### Results for crystals that contain oxygen: volume per atom, Young's modulus, maximum zone-centre phonon frequency without LO shift and bulk modulus

This table collects calculated volume per atom, Young's modulus, maximum zone-centre phonon frequency without LO shift and bulk modulus for 14 crystals that contain oxygen, obtained with PET-OMAD-S in UPET 0.3.1.

| crystal | structure | volume per atom (Å³) | Young's modulus (GPa) | max. phonon at Γ, no LO shift (cm⁻¹) | bulk modulus (GPa) |
|---|---|---|---|---|---|
| RbO | Immm | 21.681 | 22 | 830.66 | 28 |
| RbTlO2 | R-3m | 16.620 | 78 | 408.76 | 79 |
| CaSnO3 | cubic perovskite | 12.989 | 215 | 738.67 | 157 |
| ScVO4 | Cmcm | 12.931 | 117 | 920.89 | 84 |
| CdTiO3 | R-3 | 11.727 | 134 | 667.75 | 163 |
| MgCdW2O6 | Pmn2_1 | 10.781 | 224 | 718.78 | 205 |
| TiWO4 | Cmmm | 10.735 | 250 | 697.15 | 243 |
| Li2NbSbO6 | R-3 | 10.541 | 213 | 816.91 | 140 |
| InBO3 | R-3c | 10.505 | 193 | 1212.26 | 161 |
| Li2NbVO6 | R-3 | 9.806 | 238 | 854.60 | 144 |
| MgSnB2O6 | R-3 | 9.623 | 218 | 1221.95 | 146 |
| MgZnO2 | R-3m | 9.537 | 224 | 534.62 | 175 |
| TiO2 | P2_1/c | 9.533 | 256 | 772.64 | 199 |
| Si3GeO8 | Pmmm | 8.247 | 450 | 902.17 | 269 |

- The bulk modulus ranges from 28 GPa for RbO to 269 GPa for Si3GeO8.
- Crystals with a higher bulk modulus mostly have a higher Young's modulus as well, though not without exception.
- Against this tendency, CdTiO3 combines a higher bulk modulus than Li2NbVO6 (163 GPa against 144 GPa) with a Young's modulus that is lower (134 GPa against 238 GPa).

The results say nothing about whether all of these crystals can be made, and some of them exist only on paper.